The table lists the mean nearest-neighbour distance and density of 18 crystals of space group Pm that contain tellurium, calculated with MACE-MPA-0 in MACE.

\begin{tabular}{lrr}
\hline
crystal & mean nearest-neighbour distance (Å) & density (g/cm³) \\
\hline
Na2TeH2O & 1.682 & 2.84 \\
KLiTe2H2 & 2.042 & 2.91 \\
KNaTe2H2 & 2.143 & 3.08 \\
Mg5ZnTeSe3S2 & 2.519 & 3.22 \\
Mg4Te2SeS & 2.605 & 3.24 \\
Mg5Cd2Hg3TeSeS8 & 2.536 & 4.44 \\
Mg2HgTeSeS & 2.613 & 4.57 \\
MgZn3Te4 & 2.701 & 4.87 \\
Zn8Te3Se2S3 & 2.461 & 4.90 \\
Mn2ZnCdTe4 & 2.752 & 5.00 \\
Cd8Te3Se2S3 & 2.666 & 5.16 \\
Mg2Hg2TeSe3 & 2.677 & 5.52 \\
Ge4BiSb3Te10 & 2.853 & 6.03 \\
InGe4BiSb2Te10 & 2.857 & 6.04 \\
BiSb2As5Te6 & 2.854 & 6.45 \\
Sn2BiSb3Te8 & 3.045 & 6.67 \\
Pb2TeS & 2.905 & 7.17 \\
Hg8Te3Se2S3 & 2.692 & 7.32 \\
\hline
\end{tabular}

As a rule, the mean nearest-neighbour distance is larger for the crystals whose density is higher. The tendency does not hold for Hg8Te3Se2S3 and InGe4BiSb2Te10. Although Hg8Te3Se2S3 has the higher density, 7.32 g/cm³ against 6.04 g/cm³, its mean nearest-neighbour distance of 2.692 Å is smaller than the 2.857 Å of InGe4BiSb2Te10.